# Calculated density and mean nearest-neighbour distance for crystals of three elements

Listed here are 9 crystals of three elements together with their density and mean nearest-neighbour distance, each obtained from an AM05 calculation in SIESTA 5.4.2.

| crystal | density (g/cm³) | mean nearest-neighbour distance (Å) |
|---|---|---|
| Cs2PdCl6 (Fm-3m) | 3.708 | 2.61 |
| NaTi2O4 (spinel) | 3.769 | 2.03 |
| ZrTi3O8 (Amm2) | 4.466 | 1.89 |
| Al3GaSb4 (Cm) | 4.477 | 2.67 |
| ScInN2 (P-4m2) | 5.187 | 2.12 |
| BaGa2Te4 (Cccm) | 5.307 | 2.78 |
| TaBiS4 (Cmmm) | 5.872 | 2.47 |
| Y2Hf2O7 (C2/m) | 6.089 | 2.01 |
| LaLuN2 (P4/mmm) | 8.915 | 2.52 |

No consistent pattern links the density to the mean nearest-neighbour distance among these crystals. The density ranges from 3.708 g/cm³ for Cs2PdCl6 to 8.915 g/cm³ for LaLuN2. Although NaTi2O4 and Y2Hf2O7 are almost equal in mean nearest-neighbour distance (2.03 Å and 2.01 Å), they differ markedly in density (3.769 g/cm³ and 6.089 g/cm³).